Listed below are 13 films that contain sulfur together with their band gap, electron affinity and mean nearest-neighbour distance. The values come from PBE calculations performed in VASP.

```
crystal,crystal structure,film,band gap (eV),electron affinity (eV),mean nearest-neighbour distance (Å)
ZnSO4(100),I-4,5.0 Å,4.2,3.970,1.55
Ca3Se2S(11-20),P-6m2,8.2 Å,2.3,2.531,2.79
MgHg4S5(11-20),R3m,4.2 Å,1.5,4.249,2.46
Al2S3(10-11),R-3c,5.0 Å,2.0,4.247,2.25
Mg2SeS(11-20),R3m,10.3 Å,2.8,3.319,2.46
PtS(101),P4_2/mmc,18.3 Å,0.4,5.083,2.31
MgS(001),rock salt,10.4 Å,2.9,2.699,2.56
MgZn3SeS3(11-20),R3m,7.9 Å,2.5,3.567,2.33
Cd3SeS2(11-20),P3m1,4.3 Å,2.0,3.897,2.51
CdS(110),zinc blende,10.5 Å,1.6,4.390,2.52
In2CS(11-20),R3m,5.8 Å,0.4,4.360,2.26
Sn2Pb3SeS4(11-20),R3m,6.4 Å,0.5,3.845,2.64
CsCSN(100),–,"8 Å, S at the surface",4.0,1.415,1.81
```

The largest electron affinity in the table belongs to PtS(101) (5.083 eV), and the smallest to CsCSN(100) (1.415 eV). The electron affinities and band gaps broadly run against each other: where the electron affinity is larger, the band gap is mostly smaller. A case that does not fit is the comparison of ZnSO4(100) (electron affinity 3.970 eV, band gap 4.2 eV) with Ca3Se2S(11-20) (electron affinity 2.531 eV, band gap 2.3 eV), where the larger electron affinity is accompanied by a larger band gap.